### Screening results: band gap, density and lattice parameter a for crystals of space group Imma that contain oxygen

Using VASP 6.6.1 with r2SCAN, we computed the band gap, density and lattice parameter a for a set of 12 crystals of space group Imma that contain oxygen, listed in the table that follows. Unlike the other columns, the mean atomic mass is taken straight from the formula.

| crystal | band gap (eV) | density (g/cm³) | a (Å) | mean atomic mass (u) |
|---|---|---|---|---|
| ScAlO3 | 4.00 | 4.20 | 5.12 | 24.0 |
| MgAlGaO4 | 4.78 | 4.43 | 5.77 | 26.4 |
| CaZrO3 | 4.19 | 4.53 | 5.76 | 35.9 |
| SrZrO3 | 1.74 | 4.85 | 5.55 | 45.4 |
| YAlO3 | 4.95 | 5.38 | 5.20 | 32.8 |
| ZnAlGaO4 | 3.93 | 5.41 | 5.77 | 32.3 |
| MgZnSnO4 | 2.15 | 5.52 | 6.05 | 38.9 |
| ZnCdSiO4 | 2.26 | 5.93 | 5.92 | 38.6 |
| BaHfTi2O7 | 3.00 | 6.42 | 6.89 | 47.6 |
| LaAlO3 | 4.24 | 6.53 | 5.36 | 42.8 |
| WMoS3O | 0.00 | 6.58 | 6.26 | 65.3 |
| BaHfSn2O7 | 2.85 | 7.52 | 7.18 | 60.5 |

The density and the lattice parameter a follow each other fairly well. A higher density usually means a larger lattice parameter a. Not every crystal fits, though. LaAlO3 has a density of 6.53 g/cm³ against 4.43 g/cm³ for MgAlGaO4, but its lattice parameter a, at 5.36 Å, is smaller than the 5.77 Å of MgAlGaO4.

A nearly equal density, 6.42 g/cm³ for BaHfTi2O7 and 6.53 g/cm³ for LaAlO3, does not mean a similar lattice parameter a: here it is 6.89 Å against 5.36 Å. At the top of the range, the lattice parameter a of BaHfSn2O7 is largest, at 7.18 Å. At the bottom sits ScAlO3, with 5.12 Å. A clean group trend shows up in ScAlO3 5.12 Å, YAlO3 5.20 Å, LaAlO3 5.36 Å. As one element moves down its group, the lattice parameter a goes up each time.